Table of band gap, mean nearest-neighbour distance, lattice parameter c and density for crystals with the rutile structure

Unnamed-code calculations with r2SCAN+rVV10 gave the band gap, mean nearest-neighbour distance, lattice parameter c and density of the 8 crystals with the rutile structure in the table.

```
crystal	band gap (eV)	mean nearest-neighbour distance (Å)	c (Å)	density (g/cm³)
IrO2	0.0	1.9529	3.16	11.8
ZrO2	4.1	2.0985	3.25	5.3
Te2C	0.8	1.9054	4.58	4.1
CO2	7.2	1.1605	4.60	1.8
NiO2	0.0	1.8374	2.87	5.8
CS2	3.1	1.5518	5.76	1.6
CoF2	1.6	1.9916	3.20	4.7
TiO2	2.2	1.9460	2.95	4.3
```

In this table, a larger lattice parameter c usually comes with a lower density. The tendency fails for ZrO2 compared with TiO2. Its lattice parameter c is larger (3.25 Å against 2.95 Å), but its density is higher (5.3 g/cm³ against 4.3 g/cm³). With almost equal lattice parameters c, 3.16 Å for IrO2 and 3.20 Å for CoF2, the two crystals still differ clearly in density: 11.8 g/cm³ against 4.7 g/cm³.